Computed values of lattice parameter a, Grüneisen parameter and shear modulus for crystals with the Heusler structure that contain gold

The following table gives the calculated lattice parameter a, Grüneisen parameter and shear modulus of 10 crystals with the Heusler structure that contain gold. The calculations were carried out with PBEsol in Quantum ESPRESSO.

| crystal | a (Å) | Grüneisen parameter at 300 K | shear modulus (GPa) |
|---|---|---|---|
| HfAlAu2 | 6.5325 | 2.374 | 25.4 |
| ScInAu2 | 6.6772 | 2.483 | 29.2 |
| TiAlAu2 | 6.3719 | 2.599 | 30.3 |
| HfZnAu2 | 6.4865 | 2.324 | 22.6 |
| TiInAu2 | 6.5543 | 2.739 | 24.7 |
| Zn2AgAu | 6.2315 | 2.959 | 27.5 |
| HfInAu2 | 6.6842 | 2.542 | 30.4 |
| Y2AgAu | 7.1235 | 1.913 | 32.6 |
| ZrInAu2 | 6.7116 | 2.487 | 31.7 |
| Li2AgAu | 6.1530 | 2.068 | 15.8 |

The lattice parameter a tends to be larger where the shear modulus is higher. Comparison of TiAlAu2 with TiInAu2 shows a departure from this pattern. The shear modulus of TiAlAu2 is higher (30.3 GPa compared with 24.7 GPa), whereas its lattice parameter a is smaller (6.3719 Å compared with 6.5543 Å). When one element is exchanged for its heavier homologue down the group, as in TiInAu2 6.5543 Å, ZrInAu2 6.7116 Å, HfInAu2 6.6842 Å, the lattice parameter a does not change in a single direction.